Point defects in crystals that contain nickel and their maximum atomic spin moment and density of states near the Fermi level

So what's in the table: 11 point defects in crystals that contain nickel, with maximum atomic spin moment and density of states near the Fermi level for each, worked out using LDA in Quantum ESPRESSO.

\begin{tabular}{lrrrr}
\hline
crystal & crystal structure & defect & max. spin moment of an atom (μB) & DOS within 0.4 eV of the Fermi level (states/eV per atom) \\
\hline
NiCu9Pt2 & P4/mmm & 11.1\% Mn & 3.2 & 0.426 \\
FeNi3Pt4 & P-4m2 & Fe vacancy, cell of 31 atoms & 3.0 & 1.291 \\
Fe3CoNi2 & P3m1 & 25\% Pt & 2.6 & 0.955 \\
CoNi & P4/mmm & 25\% Fe & 2.4 & 1.099 \\
ScNi5 & P6/mmm & 10\% Mn & 2.3 & 1.104 \\
NiPd & R-3m & 25\% Co & 2.0 & 1.374 \\
Li6FeNiN4 & I222 & Li vacancy (next to 4 N), cell of 23 atoms & 1.2 & 0.291 \\
NiPt & R-3m & Ir-doped, cell of 32 atoms & 0.8 & 1.389 \\
Fe2CoNiB4 & Pm & 25\% Al & 0.8 & 0.650 \\
Ni & fcc & C interstitial, cell of 28 atoms & 0.6 & 1.442 \\
InNi & CsCl type & 25\% Co & 0.0 & 0.648 \\
\hline
\end{tabular}

The largest maximum atomic spin moment in the table belongs to NiCu9Pt2 with 11.1% Mn, at 3.2 μB, and the smallest to InNi with 25% Co, at 0.0 μB. As far as this table goes, maximum atomic spin moment and density of states near the Fermi level look unrelated.